Calculated distance to the site's neighbours and change in volume per atom of point defects in crystals that contain germanium

The data cover 14 point defects in crystals that contain germanium. Their distance to the site's neighbours and change in volume per atom were computed in UPET at the PET-OMAD-S level.

| crystal | crystal structure | defect | mean distance to neighbours (Å) | change in volume (%) |
|---|---|---|---|---|
| Si5Ge3C2 | R3m | B-doped, cell of 30 atoms | 2.107 | 0.51 |
| Si3Ge5 | P-43m | 8.33% Ga | 2.418 | 0.37 |
| Nb5Ge3B | P6_3/mcm | 8.33% Sb | 2.942 | 1.19 |
| Ge7Sn | P3m1 | In-doped, cell of 32 atoms | 2.566 | −0.25 |
| SiGe4Sn3 | P-43m | Ga-doped, cell of 32 atoms | 2.454 | −1.56 |
| Si2GeC | Cm | 16.7% B | 1.993 | 0.91 |
| TaWSi3Ge | Amm2 | Sn-doped, cell of 36 atoms | 2.760 | 1.77 |
| Ge3Sn | P3m1 | 11.1% P | 2.420 | −1.62 |
| Mo3Si5Ge | Fmm2 | Sb-doped, cell of 27 atoms | 2.705 | 2.66 |
| Pt4Si3Ge | P2_1/m | 12.5% Ag | 2.741 | 1.38 |
| Si4GeC3 | P-43m | 6.25% Ga | 2.135 | 0.67 |
| Ge2SnTe2Se | P3m1 | As-doped, cell of 24 atoms | 2.828 | −1.49 |
| GeSn | Fmmm | 6.25% Zn, +3% biaxial strain in the (001) plane | 2.828 | −0.43 |
| Si5Ge4Sn | Imm2 | 10% Ga | 2.405 | 0.68 |

Knowing the distance to the site's neighbours of a crystal here gives no clear hint about its change in volume per atom.